The following table contains calculated values of net spin moments per atom for 13 crystals that contain selenium. The calculations were carried out in SIESTA with LDA. A different method, PBE+D3(BJ), had been used to relax the crystal structures before these calculations were made. It should be kept in mind that the mean atomic mass follows from the formula and is not a result of the calculations.

```
crystal            mean atomic mass (u)  net moment per atom (μB)
VMoTeSe3 (P3m1)                      85                      0.13
VSn3Se4S4 (P-3m1)                    71                      0.09
VPTe2Se2 (P2/m)                      83                      0.00
VInSe4 (P2/m)                        80                      0.05
NbMoTeSe3 (P3m1)                     92                      0.00
TaMoTeSe3 (P3m1)                    107                      0.00
ReTeSe (P3m1)                       131                      0.00
YVTe2Se2 (P-6m2)                     92                      0.00
MnBi2Te2Se2 (R3m)                   127                      0.71
TiReSe3S (P3m1)                      84                      0.00
VWMo2Se8 (P-6m2)                     88                      0.04
HfVSe4 (P2/m)                        91                      0.18
Zr2HfVSe8 (C2/m)                     87                      0.10
```

The net spin moment per atom does not follow the mean atomic mass in any clear way for the crystals listed here.